Longitudinal speed of sound, lattice parameter a and density of crystals of space group P3m1 that contain sulfur: calculated values

The table below lists the longitudinal speed of sound, lattice parameter a and density of 12 crystals of space group P3m1 that contain sulfur, as they were calculated with PET-OMat-S in UPET 0.3.1.

```
crystal    longitudinal speed of sound (km/s)  a (Å)  density (g/cm³)
LiAlS2                                  5.838   3.79              2.0
Mg4CdS5                                 5.532   4.09              2.6
Mg2SeS                                  5.174   4.16              2.7
MgBeCd2S4                               4.669   3.97              3.6
Zn2SeS                                  4.698   3.95              4.6
MgCd2HgS4                               4.012   4.18              4.7
Zn4TeSe2S                               4.192   4.08              5.0
Zn3Te2S                                 3.970   4.21              5.1
Cd2TeS                                  3.408   4.44              5.1
ZnHgS2                                  3.902   4.02              5.9
Hg4TeSeS2                               2.849   4.40              7.3
Hg2SeS                                  2.956   4.34              7.4
```

- The values of the longitudinal speed of sound spanned the range between Hg4TeSeS2, with 2.849 km/s, and LiAlS2, with 5.838 km/s.
- As a tendency, the density decreased across the table as the longitudinal speed of sound increased.
- One exception was Zn2SeS: its longitudinal speed of sound was higher than that of MgBeCd2S4 (4.698 km/s against 4.669 km/s), yet its density, 4.6 g/cm³, was higher than the 3.6 g/cm³ of MgBeCd2S4.
- Splitting the table into the 4 crystals that contain mercury and the rest gave mean values of the longitudinal speed of sound of 3.430 km/s and 4.685 km/s, respectively.